Computed defect formation energy, outward shift of the neighbours and maximum shift of a host atom for lithium vacancies

The table lists defect formation energy, outward shift of the neighbours and maximum shift of a host atom for 11 lithium vacancies, all calculated with PET-MAD-S 1.6 in UPET.

| crystal | crystal structure | defect | defect formation energy (eV) | mean outward shift of neighbours (Å) | max. shift of a host atom (Å) |
|---|---|---|---|---|---|
| LiMgSb | half-Heusler | Li vacancy, cell of 47 atoms | 0.2 | -0.25 | 0.58 |
| Li2CdGe | Heusler | Li vacancy, cell of 31 atoms | 0.9 | -0.22 | 0.43 |
| LiIn2CuTe4 | I-4 | Li vacancy, +2% biaxial strain in the (001) plane, cell of 31 atoms | 2.1 | -0.16 | 0.16 |
| LiSbTe2 | R-3m | Li vacancy, −1% biaxial strain in the (0001) plane, cell of 27 atoms | 1.5 | 0.05 | 0.12 |
| Li3In | I4/mmm | Li vacancy (site 2 of 2), cell of 31 atoms | 1.0 | -0.06 | 0.11 |
| LiIn | CsCl type | Li vacancy, cell of 31 atoms | 0.9 | -0.11 | 0.11 |
| LiMg2Ga | Heusler | Li vacancy, cell of 31 atoms | 0.0 | -0.11 | 0.11 |
| LiYS2 | R-3m | Li vacancy, cell of 27 atoms | 3.4 | 0.08 | 0.09 |
| Li | R-3m | Li vacancy (site 1 of 2), cell of 47 atoms | 0.6 | -0.03 | 0.07 |
| LiHg3 | P6_3/mmc | Li vacancy, +1.2% biaxial strain in the (0001) plane, cell of 23 atoms | 0.2 | -0.03 | 0.05 |
| LiInAg2 | Heusler | Li vacancy, cell of 31 atoms | 1.4 | -0.03 | 0.03 |

Looking at the outward shift of the neighbours alone, the range runs from -0.25 Å for the Li vacancy in LiMgSb to 0.08 Å for the Li vacancy in LiYS2. In most cases, the outward shift of the neighbours is smaller where the maximum shift of a host atom is larger. The Li vacancy in LiYS2 runs against this: its maximum shift of a host atom is larger than that of the Li vacancy in LiInAg2 (0.09 Å against 0.03 Å), yet its outward shift of the neighbours, 0.08 Å, is larger than the -0.03 Å of the Li vacancy in LiInAg2.